Table: density and mean nearest-neighbour distance for crystals of two elements

For 9 crystals of two elements we calculated the density and mean nearest-neighbour distance with PET-OMat-S+D3(BJ) in UPET, and the results are in the table below. The mean atomic mass is not a calculated result. It follows directly from the formula.

```
crystal          density (g/cm³)  mean nearest-neighbour distance (Å)  mean atomic mass (u)
MgS (P3m1)                   2.1                                 2.43                  28.2
SnO2 (rutile)                6.7                                 2.08                  50.2
CrI2 (P2_1)                  5.3                                 2.73                 101.9
HgI2 (P4_2/nmc)              6.3                                 2.84                 151.5
TeSe (P2)                    6.0                                 2.60                 103.3
Ge3N4 (I-43d)                5.7                                 1.85                  39.1
TeBr (C2/m)                  5.3                                 2.77                 103.8
HgI2 (Cmc2_1)                6.5                                 2.68                 151.5
FeAs2 (Pnnm)                 7.7                                 2.34                  68.6
```

- On the whole, the mean atomic mass and the mean nearest-neighbour distance go up together: a higher mean atomic mass tends to come with a larger mean nearest-neighbour distance.
- The trend breaks for SnO2 and MgS. SnO2 has a mean atomic mass of 50.2 u and MgS one of 28.2 u, yet the mean nearest-neighbour distance is 2.08 Å for SnO2 and 2.43 Å for MgS, so smaller for SnO2.
- In terms of mean nearest-neighbour distance, Ge3N4 sits at the low end with 1.85 Å and HgI2 (P4_2/nmc) at the high end with 2.84 Å.